# Results for crystals of space group P4/mmm: elastic constant C13, density and elastic constant C33

The following table gives the elastic constant C13, density and elastic constant C33 for 9 crystals of space group P4/mmm. The values are results of r2SCAN calculations run in VASP 6.6.1.

```
crystal	C13 (GPa)	density (g/cm³)	C33 (GPa)
HfCrC2	101	9.6	474
KLaHf2O6	105	7.7	382
Ba2InSbO6	75	7.0	225
TiNbN2	147	6.9	657
Zr2BC	91	6.2	400
NbAl	113	6.0	216
NaLaAsI	13	4.8	72
CsMg4As2P	11	3.2	46
CaMgH4	16	1.7	139
```

In general, the elastic constant C33 is higher where the density is higher. The trend does not hold for all pairs. The density of KLaHf2O6 is higher than that of TiNbN2 (7.7 g/cm³ against 6.9 g/cm³), but its elastic constant C33 is lower (382 GPa against 657 GPa). Among the entries, HfCrC2 has the highest density, at 9.6 g/cm³, and CaMgH4 has the lowest density, at 1.7 g/cm³. Although the density of Ba2InSbO6 (7.0 g/cm³) is close to that of TiNbN2 (6.9 g/cm³), the two differ clearly in elastic constant C33, with 225 GPa against 657 GPa.